**Table of density of states near the Fermi level and work function for films with (010) faces**

The table below lists the density of states near the Fermi level and work function of 16 films with (010) faces, all calculated with PBEsol in GPAW 26.7.0 with local orbitals.

| crystal | crystal structure | film | DOS within 0.2 eV of the Fermi level (states/eV per atom) | work function (eV) |
|---|---|---|---|---|
| Co2P(010) | Pnma | 3.5 Å | 1.761 | 4.30 |
| Ta2WMo(010) | Immm | 4.6 Å | 1.221 | 4.76 |
| ZrHfIn2(010) | P2_1/m | 8.2 Å | 0.936 | 4.12 |
| FeCoB2(010) | Pmc2_1 | 3.9 Å | 0.926 | 4.65 |
| TiVSi4(010) | Amm2 | 5.2 Å | 0.730 | 4.55 |
| Ir3Ru3Se2O10(010) | – | 10 Å, Se at the surface | 0.669 | 5.12 |
| Nb2AsP(010) | Imm2 | 6.8 Å | 0.663 | 4.66 |
| WSiGe(010) | Cm | 4.6 Å | 0.660 | 4.69 |
| TaW2Si4Ge2(010) | Cm | 9.2 Å | 0.649 | 4.40 |
| RuWP2(010) | Pmn2_1 | 17.4 Å | 0.605 | 4.86 |
| IrRuO4(010) | – | 10 Å, O at the surface | 0.556 | 5.93 |
| PbBi(010) | P2_1/m | 13.4 Å | 0.493 | 3.86 |
| Ta2AsP(010) | Imm2 | 10.2 Å | 0.487 | 4.76 |
| BiSb3Te6(010) | Cm | 6.4 Å | 0.398 | 4.54 |
| In2SbAs(010) | Cm | 5.7 Å | 0.313 | 4.37 |
| Ge2Sn3Pb(010) | Imm2 | 13.4 Å | 0.250 | 4.33 |

Among these crystals, Co2P(010) has the highest density of states near the Fermi level, 1.761 states/eV per atom, and Ge2Sn3Pb(010) the lowest density of states near the Fermi level, 0.250 states/eV per atom. No clear relation between the density of states near the Fermi level and the work function is apparent in this table. Despite nearly equal density of states near the Fermi level (0.493 states/eV per atom for PbBi(010), 0.487 states/eV per atom for Ta2AsP(010)), these two crystals differ clearly in work function (3.86 eV and 4.76 eV).